Below are the density of states near the Fermi level, density and volume per atom of 16 crystals of space group Pm-3m. None of these numbers are measured. They come from PBE calculations done in VASP. The mean atomic mass in the table is not a calculated result. It follows directly from the formula.

```
crystal   DOS within 0.2 eV of the Fermi level (states/eV per atom)  density (g/cm³)  volume per atom (Å³)  mean atomic mass (u)
La3ScBr3                                                        1.3             4.81                  34.6                   100
Ru4N                                                            1.2            10.96                  12.7                    84
Fe3NiN                                                          1.0             7.41                  10.8                    48
Mn3ZnN                                                          0.8             7.49                  10.8                    49
Ti3TlC                                                          0.8             7.74                  15.5                    72
Mn4P                                                            0.8             5.18                  16.1                    50
Mn3GaC                                                          0.8             7.41                  11.1                    49
YRh3B                                                           0.7             9.15                  14.8                    82
ScSi4Sn3                                                        0.6             4.78                  22.3                    64
TlSn3N                                                          0.6             8.07                  23.6                   115
Ti3InN4                                                         0.5             6.19                  10.5                    39
HfNb3N4                                                         0.5             9.68                  11.0                    64
Ga3InN                                                          0.4             6.31                  17.8                    68
Zr3TiN4                                                         0.4             6.75                  11.6                    47
Ti4CN3                                                          0.4             5.24                   9.7                    31
Ti3WC4                                                          0.3             7.66                  10.2                    47
```

The mean atomic mass and the volume per atom broadly move together here. A higher mean atomic mass usually means a larger volume per atom, though not in every case. An example that does not fit is Ru4N against ScSi4Sn3: 84 u against 64 u in mean atomic mass, but 12.7 Å³ against 22.3 Å³ in volume per atom, so the volume per atom of Ru4N is smaller.